The table lists the electron affinity, ionisation energy and band gap of 6 films with (100) faces that contain germanium, calculated with PBE in VASP.

```
crystal     crystal structure              film  electron affinity (eV)  ionisation energy (eV)  band gap (eV)
GeSe2(100)               Fdd2             9.8 Å                   4.271                     5.5          1.182
SiGe(100)                Pnma  19.6 Å, H-capped                   3.910                     4.3          0.386
Si3Ge(100)                 C2   6.8 Å, H-capped                   3.766                     4.4          0.600
Si4Ge(100)               C2/m  11.3 Å, H-capped                   3.651                     4.8          1.148
Si5Ge(100)              I-4m2   5.9 Å, H-capped                   3.348                     4.8          1.488
Ge3Sn(100)             Pmn2_1   6.3 Å, H-capped                   3.283                     5.0          1.701
```

Crystals with a higher ionisation energy tend to have a larger band gap as well. The trend does not hold for GeSe2(100) relative to Si5Ge(100). The ionisation energy is higher for GeSe2(100) (5.5 eV) than for Si5Ge(100) (4.8 eV), while the band gap is smaller for GeSe2(100) (1.182 eV) than for Si5Ge(100) (1.488 eV). At the top of the band gap scale stands Ge3Sn(100) with 1.701 eV, at the bottom SiGe(100) with 0.386 eV.